Calculated volume per atom, band gap and formation energy of crystals that contain potassium

The table lists the volume per atom, band gap and formation energy of 10 crystals that contain potassium, calculated with PBE in CP2K. These results say nothing about whether each crystal can be made. Some exist only on paper.

```
crystal	volume per atom (Å³)	band gap (eV)	formation energy (eV/atom)
K3ScI6 (Fm-3m)	48.28	2.3	-1.512
K2AgBi (Cmcm)	37.67	0.7	-0.329
RbK2ScCl6 (Fm-3m)	34.74	4.1	-2.087
K3PSe2S2 (Fmm2)	30.66	2.0	-0.942
KYPt2Sb2 (Pmm2)	24.60	0.0	-0.611
K3NbO8 (I-42m)	16.08	2.8	-1.406
KNbO3 (R-3)	15.86	3.9	-2.511
KLaZr2O6 (Amm2)	14.48	3.2	-3.184
K3TaNb2O9 (Amm2)	13.29	2.1	-2.585
KScHf2O6 (I-42m)	12.73	3.1	-3.173
```

The largest volume per atom belongs to K3ScI6, at 48.28 Å³, and the smallest volume per atom to KScHf2O6, at 12.73 Å³. Where the volume per atom is larger, the formation energy tends to be higher as well. The tendency does not hold for K3ScI6 against KYPt2Sb2. With a volume per atom of 48.28 Å³ against 24.60 Å³, K3ScI6 still has a formation energy of −1.512 eV/atom, which is lower than the −0.611 eV/atom of KYPt2Sb2. For the 5 crystals that contain oxygen, the mean volume per atom is 14.49 Å³. For the rest it is 35.19 Å³.